**Crystals of space group P3m1 and their calculated minimum optical phonon frequency, elastic constant C44, formation energy and density**

The following table gives the calculated minimum optical phonon frequency, elastic constant C44, formation energy and density for each of 11 crystals of space group P3m1. All values were obtained with SevenNet-0+D3(BJ) in SevenNet.

| crystal | min. optical phonon at Γ (cm⁻¹) | C44 (GPa) | formation energy (eV/atom) | density (g/cm³) |
|---|---|---|---|---|
| MgZnCd2O4 | 40.9 | 20.8 | −1.531 | 5.5 |
| ZrTiSe2S2 | 27.0 | 9.6 | −1.361 | 4.8 |
| YScGaN3 | 89.2 | 91.6 | −1.334 | 5.8 |
| ScAlInN3 | 129.6 | 89.2 | −1.013 | 5.9 |
| MgZnCd2S4 | 36.4 | 15.8 | −0.912 | 4.0 |
| MgZnCd2Se4 | 26.1 | 10.9 | −0.747 | 4.9 |
| Al3Ga5Se6S2 | 10.9 | 6.5 | −0.652 | 4.2 |
| In4Se3S | 18.1 | 6.5 | −0.522 | 5.2 |
| Bi2TeSe | 17.8 | 19.4 | −0.292 | 8.2 |
| CdHgTeS | 22.4 | 4.3 | −0.282 | 6.5 |
| Bi5AsTe3Se3 | 15.6 | 12.7 | −0.221 | 8.0 |

Among these crystals, YScGaN3 has the highest elastic constant C44 and CdHgTeS the lowest. On the whole, crystals with a higher minimum optical phonon frequency also have a higher elastic constant C44. The tendency does not hold in every case. Compare ZrTiSe2S2 and Bi2TeSe: the former has the higher minimum optical phonon frequency (27.0 cm⁻¹ against 17.8 cm⁻¹), but its elastic constant C44 is lower (9.6 GPa against 19.4 GPa).